### Calculated energy above the bulk and mean nearest-neighbour distance of sheets that contain tellurium

This table holds 15 sheets that contain tellurium. Its columns give the energy above the bulk and mean nearest-neighbour distance. All values came from MACE-MPA-0+D3(BJ) calculations in MACE.

\begin{tabular}{lrrr}
\hline
crystal & form & energy above the bulk (J/m²) & mean nearest-neighbour distance (Å) \\
\hline
WTeSe & single layer & 0.6 & 2.611 \\
BiSb5Te9 & 2 layers & 0.5 & 3.030 \\
BiSb3Te6 & 3 layers & 0.5 & 3.034 \\
Bi4Sb2Te9 & single layer & 0.5 & 3.047 \\
InSbTe2Se & 3 layers & 0.5 & 2.925 \\
Bi2Sb2Te3Se3 & 3 layers & 0.4 & 2.924 \\
HfTe5 & single layer & 0.4 & 2.895 \\
Bi4Te4SeS & single layer & 0.4 & 3.033 \\
Sc4Te3Se3 & 2 layers & 0.4 & 2.706 \\
Bi2Sb2TeSe3S2 & 2 layers & 0.4 & 2.815 \\
Bi4Te3S3 & single layer & 0.4 & 2.868 \\
Ga5InTe5Se & single layer & 0.3 & 2.579 \\
Ga3Te2Se & 2 layers & 0.3 & 2.519 \\
Al2GaTe3 & 2 layers & 0.3 & 2.579 \\
Al2TeSe & single layer & 0.2 & 2.540 \\
\hline
\end{tabular}

We saw a tendency in the table. Where the energy above the bulk was higher, the mean nearest-neighbour distance was mostly larger too. An exception appeared with WTeSe. Its energy above the bulk of 0.6 J/m² exceeded the 0.4 J/m² of Bi4Te4SeS. Its mean nearest-neighbour distance of 2.611 Å was nonetheless smaller than that of Bi4Te4SeS, which was 3.033 Å.